## Crystals of space group Pm that contain silicon compared by Poisson's ratio, volume per atom and Young's modulus

For 11 crystals of space group Pm that contain silicon, the Poisson's ratio, volume per atom and Young's modulus given here were calculated with PET-MAD-S 1.6, using UPET. The mean atomic mass in the table is not a result of the calculations but follows directly from the chemical formula.

```
crystal       Poisson's ratio  volume per atom (Å³)  mean atomic mass (u)  Young's modulus (GPa)
ZrHf3SiCN2             0.2560                 13.78                    87                    286
Ti3NbSi4               0.2226                 14.89                    44                    249
Si8Ge6Sn3Pb3           0.2742                 26.11                    82                     80
Ti3TaSi4               0.2235                 14.78                    55                    249
Ti3VSi4                0.2207                 14.30                    38                    248
TiSi2Ge3N8             0.3278                 11.89                    31                    200
Si4GeSnC2              0.2458                 16.19                    41                    166
Zr2HfTiSi4             0.2234                 16.82                    65                    223
ZrTiTa2Si3Ge           0.2786                 16.53                    82                    196
TaNbW2Si6Ge2           0.1626                 14.29                    80                    341
SiC3N4                 0.1848                  7.42                    15                    501
```

For most pairs of crystals in the table, the one with the higher Young's modulus has the lower Poisson's ratio. One departure from this pattern concerns ZrHf3SiCN2 and Ti3VSi4. The Young's modulus of ZrHf3SiCN2 is higher (286 GPa against 248 GPa), while its Poisson's ratio is higher (0.2560 against 0.2207).